# Table of Poisson's ratio, density, transverse speed of sound and bulk modulus for crystals that contain nitrogen

Calculations with PET-OMAD-S in UPET supplied the Poisson's ratio, density, transverse speed of sound and bulk modulus of the 10 crystals that contain nitrogen shown in the table.

```
crystal            Poisson's ratio  density (g/cm³)  transverse speed of sound (km/s)  bulk modulus (GPa)
Hf3CN2 (P2_1/m)             0.2289           13.659                              3.49              251.60
Hf2CN (P4/mmm)              0.2183           13.488                              3.56              246.48
HfTi2Mo3N6 (P3m1)           0.2576            8.957                              4.41              300.77
AlIn4N5 (R3m)               0.3266            6.375                              2.94              140.46
YScInN3 (Imm2)              0.2559            6.339                              3.96              170.52
Zn3MoN4 (Pmc2_1)            0.3163            5.859                              2.91              118.27
Al2GaIn3N6 (P3m1)           0.3107            5.835                              3.40              155.69
Sr6BiPN2 (Fm-3m)            0.1252            5.007                              2.95               43.47
AlGa2As2N (I-4m2)           0.2963            4.971                              2.90               88.52
Al3As2N (Cmc2_1)            0.2897            3.854                              3.53               98.02
```

HfTi2Mo3N6 shows the highest bulk modulus in the table (300.77 GPa), while Sr6BiPN2 shows the lowest bulk modulus (43.47 GPa). A higher density tends to go with a higher bulk modulus, although not in every case. Sr6BiPN2 has a higher density than Al3As2N (5.007 g/cm³ against 3.854 g/cm³), yet its bulk modulus is lower, at 43.47 GPa against 98.02 GPa. Of the entries, 3 contain hafnium. Their bulk modulus averages 266.28 GPa, against 116.42 GPa for the others.